# Band gap and effective electron mass of crystals of four elements

For 13 crystals of four elements, we calculated the band gap and effective electron mass with mBJ, running VASP. Here is what came out. Before these calculations, we relaxed all structures with PBEsol.

| crystal | band gap (eV) | electron mass (mₑ) |
|---|---|---|
| Al4Ga2Sb3As3 (Cm) | 1.1 | 0.15 |
| KCu6AgO4 (R-3m) | 1.2 | 1.87 |
| ZnPbSeS (P3m1) | 1.4 | 0.55 |
| MgAg2GeS4 (Ama2) | 1.6 | 0.32 |
| MgZn8SnO10 (P-4) | 1.6 | 0.57 |
| Mg2GeSnO6 (Cm) | 1.7 | 0.43 |
| SiGeSn4O8 (P3m1) | 1.9 | 0.60 |
| ZnHgPI (Pmm2) | 2.1 | 0.24 |
| ScAlCu2O4 (P-3m1) | 2.1 | 0.68 |
| ScAl2InN4 (P3m1) | 2.5 | 0.42 |
| SiGeSn6O16 (Immm) | 2.7 | 0.28 |
| SiGeSn2O8 (Cmm2) | 3.1 | 0.30 |
| Hf2ZnHgO6 (R32) | 3.4 | 0.53 |

Knowing the band gap of a crystal in this table tells us little about its effective electron mass. KCu6AgO4 comes out on top for effective electron mass with 1.87 mₑ, while Al4Ga2Sb3As3 sits at the bottom with 0.15 mₑ.